**Elemental crystals: mean nearest-neighbour distance, Young's modulus and Poisson's ratio**

Below are the calculated mean nearest-neighbour distance, Young's modulus and Poisson's ratio of 8 elemental crystals. All values were obtained with LDA in SIESTA 5.4.2.

| crystal | mean nearest-neighbour distance (Å) | Young's modulus (GPa) | Poisson's ratio |
|---|---|---|---|
| Te (C2/m) | 3.16 | 30.2 | 0.42 |
| Mg (bcc) | 3.03 | 34.6 | 0.36 |
| Te (P3_221) | 2.96 | 61.0 | 0.27 |
| Se (P3_121) | 2.51 | 69.6 | 0.25 |
| As (R-3m) | 2.55 | 102.1 | 0.22 |
| As (Pm-3m) | 2.71 | 107.3 | 0.30 |
| Ge (P6_3/mmc) | 2.45 | 115.5 | 0.22 |
| Si (P6_3/mmc) | 2.35 | 149.5 | 0.23 |

At 3.16 Å, the mean nearest-neighbour distance of Te (C2/m) is the largest in the set. That of Si, 2.35 Å, is the smallest. Crystals with a higher Young's modulus tend to have a smaller mean nearest-neighbour distance. As (Pm-3m) and Se run against this tendency: As (Pm-3m) has the higher Young's modulus (107.3 GPa against 69.6 GPa), yet its mean nearest-neighbour distance is larger (2.71 Å against 2.51 Å).